## Calculated gap between filled and empty levels and defect formation energy for selenium vacancies

For 11 selenium vacancies the calculated gap between filled and empty levels and defect formation energy are given below. The calculations used PBE and were run in GPAW.

| crystal | crystal structure | defect | gap between filled and empty levels (eV) | defect formation energy (eV) |
|---|---|---|---|---|
| LiGaSe2 | R3m | Se vacancy (next to 3 Ga and 1 Li), cell of 27 atoms | 0.91 | 2.6 |
| SnPbTeSe2 | – | Se vacancy (next to 3 Sn), sheet, cell of 34 atoms | 0.02 | 0.6 |
| Cd4SeS3 | P-43m | Se vacancy, cell of 31 atoms | 1.46 | 2.7 |
| Pb2SeS | R-3m | Se vacancy, cell of 27 atoms | 0.46 | 2.2 |
| MgGeSeS | R3m | Se vacancy, cell of 27 atoms | 0.87 | 2.2 |
| Zn4Te2SeS | Amm2 | Se vacancy, cell of 31 atoms | 1.07 | 3.1 |
| Sb2Te2Se | Pm | Se vacancy (3-fold site), cell of 29 atoms | 0.20 | 1.3 |
| Bi2SeO2 | I4/mmm | Se vacancy, cell of 24 atoms | 0.00 | 2.5 |
| KNaLi2Se2 | P4mm | Se vacancy (site 2 of 2), cell of 23 atoms | 0.55 | 4.2 |
| ZnSe | zinc blende | Se vacancy, cell of 31 atoms | 1.54 | 3.5 |
| Na2SeO4 | Fddd | Se vacancy, cell of 27 atoms | 1.86 | 10.6 |

- The Se vacancy in Na2SeO4 has the largest gap between filled and empty levels here, at 1.86 eV, and the Se vacancy in Bi2SeO2 the smallest, at 0.00 eV.
- In most pairs of crystals, the one with the higher defect formation energy also has the larger gap between filled and empty levels.
- The Se vacancy in KNaLi2Se2 and the Se vacancy in Cd4SeS3 go against this tendency. The Se vacancy in KNaLi2Se2 has the higher defect formation energy (4.2 eV against 2.7 eV), yet its gap between filled and empty levels is smaller (0.55 eV against 1.46 eV).

For the defect energies, the defects are neutral and the pure elements serve as the source and sink of atoms.